For 7 point defects in crystals that contain iron, the table gives the maximum shift of a host atom and maximum atomic spin moment as calculated with PBEsol in VASP.

```
crystal    crystal structure                                                       defect  max. shift of a host atom (Å)  max. spin moment of an atom (μB)
Fe2Co3Ni3               P4mm  Ni-on-Fe antisite (next to 4 Co and 8 Ni), cell of 32 atoms                          0.025                              2.66
FePt                  P4/mmm                          Fe-on-Pt antisite, cell of 32 atoms                          0.045                              2.87
FeCo2Si              Heusler                          Si-on-Fe antisite, cell of 32 atoms                          0.049                              2.71
Fe3N                  P6_322                                  N vacancy, cell of 23 atoms                          0.052                              2.35
BaAl9FeNi              P-6m2  Fe-on-Al antisite (next to 8 Al and 2 Fe), cell of 24 atoms                          0.095                              2.46
AlFe3H                 Pm-3m                          Al-on-Fe antisite, cell of 40 atoms                          0.156                              2.13
TiFe2PbO6                 R3                            Pb interstitial, cell of 41 atoms                          2.032                              3.58
```

The maximum shift of a host atom does not follow the maximum atomic spin moment in any clear way across these crystals. Of all entries, the Pb interstitial in TiFe2PbO6 shows the largest maximum atomic spin moment (3.58 μB), while the Al-on-Fe antisite in AlFe3H shows the smallest maximum atomic spin moment (2.13 μB).